The following table holds the minimum direct gaps of 8 crystals that contain lead. The values come from calculations in SIESTA with vdW-DF-cx. The crystal structures were relaxed beforehand with PBEsol. The mean atomic mass follows from the chemical formula and is not a result of the calculations.

| crystal | mean atomic mass (u) | minimum direct gap (eV) |
|---|---|---|
| Zr3PbO4F6 (Fm-3m) | 47.06 | 3.4 |
| SrTi2PbO6 (I-42m) | 48.65 | 2.0 |
| ScNbPb2O6 (P4/mmm) | 64.83 | 1.4 |
| Ti2SnPb3O9 (P4/mmm) | 65.34 | 1.8 |
| Ba2ZrPbO6 (P4/mmm) | 66.91 | 1.7 |
| TiSnPb2O6 (P4mm) | 67.70 | 2.1 |
| ZrHfPb2O6 (P4/mmm) | 78.01 | 2.4 |
| Hf2SnPb3O9 (P4/mmm) | 82.75 | 2.5 |

Within this table, knowing the minimum direct gap of a crystal does not indicate its mean atomic mass. Zr3PbO4F6 shows the largest minimum direct gap in the table, 3.4 eV. The smallest minimum direct gap, 1.4 eV, belongs to ScNbPb2O6. Averaged over the 3 crystals that contain zirconium, the minimum direct gap is 2.5 eV. For the remaining crystals it is 2.0 eV.